# A computational survey of substitution energy and maximum gap near the Fermi level in point defects in crystals that contain calcium

The table lists the substitution energy and maximum gap near the Fermi level of 9 point defects in crystals that contain calcium, calculated at the HSE06 level with the unnamed code.

```
crystal,crystal structure,defect,substitution energy (eV),max. gap near the Fermi level (eV)
CaWO4,I4_1/a,"Ba-doped, cell of 24 atoms",0.477,5.9
CaF2,fluorite,"Ti-doped, cell of 48 atoms",2.613,5.9
Ca2SiO4,I4/mmm,"H-doped, cell of 35 atoms",6.881,4.8
CaSc2O4,Cmcm,"In-doped, cell of 42 atoms",5.822,4.3
Ca2PtO4,Pbam,"F-doped, cell of 28 atoms",-0.736,2.1
Sr2Ca2BiSbO,I4mm,"As-doped, cell of 35 atoms",-0.538,1.4
Ca2Ta2O7,Fd-3m,"P-doped, cell of 44 atoms",8.320,1.2
CaP,P-62m,"Sb-doped, cell of 72 atoms",0.763,1.0
Ca3SnO,Pm-3m,"Ge-doped, cell of 40 atoms",0.398,0.4
```

Among the crystals considered, P-doped Ca2Ta2O7 has the highest substitution energy (8.320 eV), while F-doped Ca2PtO4 has the lowest (-0.736 eV). For the crystals listed, the substitution energy shows no evident dependence on the maximum gap near the Fermi level. Only neutral defects are treated, and the energies are referenced to the pure elements as the source and sink of exchanged atoms.